### Germanium vacancies in crystals that contain nitrogen compared by maximum shift of a host atom, maximum gap near the Fermi level and defect formation energy

Below are 10 germanium vacancies in crystals that contain nitrogen with their maximum shift of a host atom, maximum gap near the Fermi level and defect formation energy. The values come from PBEsol calculations in the unnamed code.

```
crystal,crystal structure,defect,max. shift of a host atom (Å),max. gap near the Fermi level (eV),defect formation energy (eV)
Hf3Ge3N8,Imm2,"Ge vacancy (5-fold site), cell of 27 atoms",0.76,1.161,3.458
MgGa2GeN4,I-4,"Ge vacancy, cell of 39 atoms",0.36,1.230,9.080
SiGe3Sn2N8,R3m,"Ge vacancy, cell of 27 atoms",0.32,0.348,7.167
Ge3N4,P31c,"Ge vacancy (site 2 of 2), cell of 27 atoms",0.30,1.387,9.013
Ge5SnN8,Pm,"Ge vacancy (site 1 of 5), cell of 27 atoms",0.24,0.743,9.152
SiGe4SnN8,R3m,"Ge vacancy (4-fold site), cell of 27 atoms",0.22,0.833,8.258
LiGe2N3,Cmc2_1,"Ge vacancy, cell of 35 atoms",0.21,1.888,9.025
SiGe5N8,Pm,"Ge vacancy (site 1 of 5), cell of 27 atoms",0.20,1.707,9.453
Si2Ge3SnN8,Pm,"Ge vacancy (site 3 of 3), cell of 27 atoms",0.18,1.442,9.057
Si3Ge3N8,C2,"Ge vacancy (site 1 of 2), cell of 27 atoms",0.09,2.286,8.651
```

The Ge vacancy in Hf3Ge3N8 has the largest maximum shift of a host atom in the table (0.76 Å) and the Ge vacancy in Si3Ge3N8 the smallest (0.09 Å). There is a general tendency for the maximum gap near the Fermi level to decrease as the maximum shift of a host atom increases. The tendency does not hold for the Ge vacancy in MgGa2GeN4 and the Ge vacancy in Ge5SnN8. Although the Ge vacancy in MgGa2GeN4 has the larger maximum shift of a host atom of the two (0.36 Å, 0.24 Å), its maximum gap near the Fermi level of 1.230 eV is larger than the 0.743 eV of the Ge vacancy in Ge5SnN8. Likewise, the Ge vacancy in Hf3Ge3N8 and the Ge vacancy in SiGe3Sn2N8 do not follow the pattern. The Ge vacancy in Hf3Ge3N8 has the larger maximum shift of a host atom, 0.76 Å against 0.32 Å. Its maximum gap near the Fermi level, however, is larger than the one obtained for the Ge vacancy in SiGe3Sn2N8: 1.161 eV compared with 0.348 eV. Crystals that contain silicon (5 of them) have an average maximum shift of a host atom of 0.20 Å, and the others one of 0.37 Å.

The defects are neutral, and their energies are for atoms exchanged with the pure elements.